The table lists the effective electron mass, minimum direct gap and formation energy of 7 crystals of space group P4/mmm, calculated with PBE in VASP.

| crystal | electron mass (mₑ) | minimum direct gap (eV) | formation energy (eV/atom) |
|---|---|---|---|
| Ba2SrZr3O9 | 0.50 | 3.46 | -3.288 |
| Ca6SbPCl6 | 0.46 | 1.76 | -1.956 |
| SiPbB12 | 0.30 | 0.40 | 0.288 |
| Mg2HfSnO6 | 0.24 | 1.14 | -2.070 |
| CsRbSn2Br6 | 0.14 | 0.66 | -1.287 |
| SnPb3Te4 | 0.13 | 0.43 | -0.379 |
| NaSnBr2Cl | 0.11 | 0.50 | -1.066 |

Of all the entries, SiPbB12 has the highest formation energy, at 0.288 eV/atom. The lowest formation energy, -3.288 eV/atom, is found for Ba2SrZr3O9. As a tendency, a larger minimum direct gap goes with a lower formation energy. For Ca6SbPCl6 and Mg2HfSnO6 the order is different: Ca6SbPCl6 has the larger minimum direct gap (1.76 eV versus 1.14 eV), while its formation energy (-1.956 eV/atom) is higher than that of Mg2HfSnO6 (-2.070 eV/atom).